Here are 18 crystals of space group P4/mmm, each with its Poisson's ratio, transverse speed of sound and elastic constant C11 as calculated with PET-OMat-S in UPET.

| crystal | Poisson's ratio | transverse speed of sound (km/s) | C11 (GPa) |
|---|---|---|---|
| Ni4CuAgSn2 | 0.404 | 1.75 | 217.05 |
| MnCd2 | 0.283 | 1.83 | 84.53 |
| ZnCdO2 | 0.344 | 2.58 | 204.07 |
| In4CuAu | 0.315 | 1.62 | 82.23 |
| Al4CuIr5 | 0.280 | 2.89 | 360.68 |
| TaVIr2 | 0.300 | 2.65 | 455.52 |
| MnAl | 0.232 | 4.22 | 299.47 |
| TaAl2Rh | 0.326 | 2.71 | 244.08 |
| AlCo2Ir | 0.275 | 2.98 | 312.03 |
| MnZn2Au | 0.333 | 1.88 | 147.06 |
| TiMo3 | 0.391 | 2.36 | 272.80 |
| Fe6CoGe | 0.299 | 2.83 | 260.60 |
| TaRh6W | 0.261 | 3.25 | 401.17 |
| Nb2Ru9Mo | 0.298 | 3.30 | 366.99 |
| Hf2AlCu | 0.328 | 2.07 | 152.83 |
| V2SiN | 0.336 | 3.67 | 296.40 |
| Na2AgN | 0.292 | 2.29 | 58.00 |
| Li2InPTe | 0.325 | 1.90 | 73.62 |

The highest elastic constant C11 belongs to TaVIr2 (455.52 GPa), the lowest elastic constant C11 to Na2AgN (58.00 GPa). The transverse speed of sound mostly goes up with the elastic constant C11. TaVIr2 and V2SiN go against this. TaVIr2 has the higher elastic constant C11 (455.52 GPa against 296.40 GPa), yet its transverse speed of sound is lower (2.65 km/s against 3.67 km/s). Ni4CuAgSn2 and Na2AgN are another exception. Ni4CuAgSn2 has the higher elastic constant C11 (217.05 GPa against 58.00 GPa), yet its transverse speed of sound is lower than that of Na2AgN: 1.75 km/s against 2.29 km/s. The 3 crystals that contain iridium have a mean elastic constant C11 of 376.08 GPa, the rest one of 210.73 GPa.